The ionisation energy, band gap and electron affinity of 8 films with (11-20) faces were calculated with PBE, using VASP, and are collected in the table.

```
crystal          crystal structure             film  ionisation energy (eV)  band gap (eV)  electron affinity (eV)
SrCeO3(11-20)                 P3m1            3.9 Å                     4.5           1.91                     2.6
Pb3Te2Se(11-20)              P-3m1            4.6 Å                     4.8           1.24                     3.5
SiGe3(11-20)                  P3m1  6.0 Å, H-capped                     5.0           1.90                     3.1
Ge(11-20)                      R-3  7.5 Å, H-capped                     4.7           0.97                     3.7
Ga2S3(11-20)                  R-3c            6.2 Å                     6.2           1.22                     4.9
In5As4P(11-20)                 R3m            8.7 Å                     5.0           0.86                     4.1
CuAgBr2(11-20)                 R3m            8.4 Å                     5.2           1.00                     4.2
BiSb(11-20)                    R3m            6.7 Å                     4.6           0.26                     4.3
```

SrCeO3(11-20) has the largest band gap in the table (1.91 eV) and BiSb(11-20) the smallest (0.26 eV). Crystals with a larger band gap mostly have a smaller electron affinity. Ga2S3(11-20) and In5As4P(11-20) go against this: Ga2S3(11-20) has the larger band gap (1.22 eV against 0.86 eV), yet its electron affinity is larger (4.9 eV against 4.1 eV).